Point defects in crystals that contain magnesium and their calculated density of states near the Fermi level, distance to the site's neighbours and change in volume per atom

Calculations with VASP at the PBEsol level supply the density of states near the Fermi level, distance to the site's neighbours and change in volume per atom of the 6 point defects in crystals that contain magnesium assembled in the table.

| crystal | crystal structure | defect | DOS within 0.4 eV of the Fermi level (states/eV per atom) | mean distance to neighbours (Å) | change in volume (%) |
|---|---|---|---|---|---|
| MgCuAs | P4/nmm | Se-doped, cell of 24 atoms | 0.1 | 2.77 | 1.1 |
| Mg4GaBi | R-3m | 14.3% Pb | 0.2 | 2.96 | -0.3 |
| BaMg4Si3 | P4/mmm | 16.7% Ge | 0.2 | 2.48 | 0.6 |
| Mg2WB6 | P6/mmm | Cd-doped, cell of 36 atoms | 0.2 | 2.57 | 1.5 |
| Mg | hcp | Li-doped, cell of 36 atoms | 0.4 | 3.15 | -0.5 |
| K2Mg5Sn3 | I4/mmm | 10% Au | 0.4 | 3.17 | -1.6 |

K2Mg5Sn3 with 10% Au has the smallest change in volume per atom in the table, -1.6 %, whereas that of Cd-doped Mg2WB6, 1.5 %, is the largest. On the whole, the distance to the site's neighbours and the change in volume per atom move in opposite directions: where the distance to the site's neighbours is larger, the change in volume per atom is usually smaller. One departure from the trend concerns Se-doped MgCuAs and BaMg4Si3 with 16.7% Ge. Although the distance to the site's neighbours of Se-doped MgCuAs is larger, at 2.77 Å compared with 2.48 Å, its change in volume per atom is larger, 1.1 % against 0.6 %.